The rows hold 17 crystals of three elements. Their minimum direct gaps are calculated values, obtained with revPBE+D3(BJ) in Quantum ESPRESSO. The geometries come from an earlier relaxation with PBE. Unlike the other values, mean atomic mass is taken directly from the formula.

| crystal | structure | minimum direct gap (eV) | mean atomic mass (u) |
|---|---|---|---|
| Ca3MgF8 | Cmmm | 6.8 | 24.7 |
| GaPO4 | P3_121 | 4.7 | 27.4 |
| SiGeO4 | P6_3 | 4.5 | 27.5 |
| MgZnO2 | P-6m2 | 2.1 | 30.4 |
| GaAlN2 | P-4m2 | 2.7 | 31.2 |
| AlGa5N6 | Cm | 2.2 | 38.3 |
| GaAlP2 | R3m | 1.8 | 39.7 |
| Al2AsP | P2_13 | 0.7 | 40.0 |
| GaSbO4 | P3_121 | 2.3 | 42.6 |
| Al3As2P | I-4m2 | 1.9 | 43.6 |
| K4I2O | I4/mmm | 1.4 | 60.9 |
| MgZnSe2 | Cmmm | 1.9 | 61.9 |
| Al3Ga4As7 | R3m | 0.7 | 63.2 |
| La2SO2 | P-3m1 | 3.3 | 68.4 |
| GaAlSb2 | R3m | 0.2 | 85.1 |
| Rb2SnBr6 | Fm-3m | 1.4 | 85.5 |
| LiInTe2 | I-42d | 1.5 | 94.2 |

The minimum direct gap of Ca3MgF8 is the largest here, at 6.8 eV. That of GaAlSb2 is the smallest, at 0.2 eV. Where the mean atomic mass is higher, the minimum direct gap is mostly smaller.

One exception is La2SO2. Its mean atomic mass is higher than that of GaAlP2, 68.4 u against 39.7 u. Yet its minimum direct gap is larger, 3.3 eV against 1.8 eV. Split the table. The 7 crystals that contain aluminium average 1.5 eV in minimum direct gap, the remaining ones 3.0 eV.